**Volume per atom, formation energy and lattice parameter c in a set of crystals of space group Amm2 that contain zinc**

This table collects calculated volume per atom, formation energy and lattice parameter c for 9 crystals of space group Amm2 that contain zinc, obtained with SevenNet-l3i5 in SevenNet 0.13.0.

```
crystal      volume per atom (Å³)  formation energy (eV/atom)    c (Å)
MgZn2CdO4                  14.063                     −1.5826   8.3921
Zn3CdS3O                   20.332                     −0.7576   9.0811
MgZnGe4O10                 11.128                     −1.6879   9.8120
MgZnCd2O4                  14.549                     −1.4924   9.9646
Mg5Zn3                     19.285                     −0.0396  10.3071
Mg5ZnAl2                   19.866                     −0.0043  10.5351
ZnHg3S4                    25.199                     −0.2855  11.7567
Zn4Te2SeS                  25.640                     −0.5817  11.7778
Zn3CdTe2SeS                27.179                     −0.5632  12.0758
```

As a tendency, the lattice parameter c increases with the volume per atom, so crystals with a larger volume per atom mostly show a larger lattice parameter c. An exception is Zn3CdS3O, whose volume per atom of 20.332 Å³ is larger than that of MgZnCd2O4 (14.549 Å³), while its lattice parameter c, 9.0811 Å, is smaller than that of MgZnCd2O4, 9.9646 Å.